For 8 crystals that contain aluminium, the Drude plasma energy, product of resistivity and mean free path and shear modulus were calculated with PBE, using VASP 6.6.1, and are summarised in the table.

```
crystal,structure,Drude plasma energy (eV),resistivity × mean free path (×10⁻¹⁶ Ω m²),shear modulus (GPa)
AlCu3,Cu3Au type,8.79,7.11,46.1
Mg3Al,Cu3Au type,8.04,8.62,23.4
BeAl2Ni3,P-3m1,7.09,6.75,58.5
Al2AsP,R-3m,5.42,14.26,48.0
AlCo2Mo,P4/mmm,4.54,13.16,129.7
LaAl3Ni,I4mm,4.29,13.71,46.9
AlWN2,P3m1,3.36,12.00,103.7
Sc3AlN,Pm-3m,2.99,19.37,86.0
```

The highest shear modulus in the table is found for AlCo2Mo (129.7 GPa), the lowest for Mg3Al (23.4 GPa). On the whole, the Drude plasma energy is lower where the shear modulus is higher, although the tendency is not strict. One departure from this is found for BeAl2Ni3 compared with LaAl3Ni. The shear modulus is higher for BeAl2Ni3 (58.5 GPa against 46.9 GPa), but the Drude plasma energy is higher (7.09 eV against 4.29 eV). Another exception is given by AlCo2Mo and Sc3AlN. Although AlCo2Mo has a higher shear modulus than Sc3AlN, 129.7 GPa versus 86.0 GPa, a Drude plasma energy of 4.54 eV is computed for it, which is higher than the 2.99 eV of Sc3AlN. AlCu3 and LaAl3Ni have nearly the same shear modulus (46.1 GPa and 46.9 GPa) but clearly different values of the Drude plasma energy (8.79 eV and 4.29 eV).